The table lists the density of states near the Fermi level and outward shift of the neighbours of 9 point defects in crystals that contain silicon, calculated with r2SCAN in VASP.

```
crystal    crystal structure                                                           defect  DOS within 0.4 eV of the Fermi level (states/eV per atom)  mean outward shift of neighbours (Å)
ZrCuSi2               P4/nmm                              Si-on-Cu antisite, cell of 32 atoms                                                       0.23                                  0.02
Hf3TaSi8                C222      Hf vacancy (next to 2 Hf, 10 Si and 2 Ta), cell of 23 atoms                                                       0.32                                 -0.04
TiNbW2Si4               Pmm2  Ti-on-W antisite (next to 4 Nb, 6 Si and 2 W), cell of 32 atoms                                                       0.41                                  0.02
CoNi3Si8              I4/mmm                       Ni vacancy (site 1 of 2), cell of 23 atoms                                                       0.23                                 -0.10
Si2Sn                   P3m1                Si-on-Sn antisite (site 2 of 4), cell of 36 atoms                                                       0.06                                 -0.18
ZrTi3Si8                Amm2                Zr-on-Ti antisite (site 1 of 2), cell of 36 atoms                                                       0.25                                  0.05
TiIrSi2               Pmc2_1       Si vacancy (next to 4 Ir, 2 Si and 3 Ti), cell of 31 atoms                                                       0.55                                 -0.07
ZrPtSi2               Pmc2_1                              Pt-on-Zr antisite, cell of 32 atoms                                                       0.41                                 -0.07
Ti3V2Si3            P6_3/mcm                                      V vacancy, cell of 31 atoms                                                       0.62                                 -0.04
```

For these crystals, the density of states near the Fermi level does not follow the outward shift of the neighbours in any clear way.